Using GFN1-xTB in tblite 0.8.0, the minimum direct gap and density were calculated for 13 crystals that contain selenium, and these values make up the table below.

| crystal | structure | minimum direct gap (eV) | density (g/cm³) |
|---|---|---|---|
| WSe2 | P6_3/mmc | 2.0 | 10.04 |
| W2Se3S | Cm | 1.7 | 9.66 |
| W4Se3S5 | P1 | 1.9 | 8.94 |
| W2SeS3 | Pm | 2.0 | 8.64 |
| W2SeS3 | Pmc2_1 | 1.9 | 8.62 |
| HfW3Se4S4 | P-6m2 | 0.6 | 8.61 |
| W3SeS5 | Cm | 1.8 | 8.48 |
| W3MoSe3S5 | Cm | 1.5 | 8.11 |
| WMo3Se8 | Pmm2 | 1.2 | 7.74 |
| WMoSeS3 | Pm | 1.2 | 7.09 |
| ZrSe2 | Pca2_1 | 0.4 | 6.02 |
| HfTi3Se8 | Cm | 0.2 | 5.66 |
| ZrSe2 | I4_1/amd | 0.5 | 5.32 |

Of all the crystals in the table, WSe2 has the highest density at 10.04 g/cm³, while ZrSe2 (I4_1/amd) has the lowest density at 5.32 g/cm³. There is a tendency in the table for a larger minimum direct gap to go together with a higher density, even if not every crystal fits it. An example that breaks the trend is W2SeS3 (Pmc2_1), whose minimum direct gap of 1.9 eV is larger than the 1.7 eV of W2Se3S, but whose density of 8.62 g/cm³ is lower than the 9.66 g/cm³ of W2Se3S. If the table is split into the 10 crystals that contain tungsten and the others, the mean density is 8.59 g/cm³ for the first group and 5.67 g/cm³ for the second.